Listed below are 7 films that contain fluorine together with their surface energy and band gap. These values were obtained from calculations with PBEsol+D3 performed in SIESTA 5.4.2.

```
crystal      crystal structure    film  surface energy (J/m²)  band gap (eV)
CaCdF4(100)               Pmmn   7.8 Å                    0.9          3.926
Sn2IF3(110)               Cmcm  12.2 Å                    0.3          2.684
ZnF2(110)               rutile  10.2 Å                    0.9          3.382
NaAsF6(001)              Fm-3m  12.1 Å                    0.2          4.616
MgF2(100)               rutile  11.7 Å                    1.0          6.315
BaIF(100)               P4/nmm   9.2 Å                    0.5          4.247
Li4NF(001)              I4_1/a   4.9 Å                    1.2          0.964
```

Ordering the crystals by band gap did not bring their surface energy into any evident pattern. Among these crystals, NaAsF6(001) had the lowest surface energy (0.2 J/m²) and Li4NF(001) the highest (1.2 J/m²).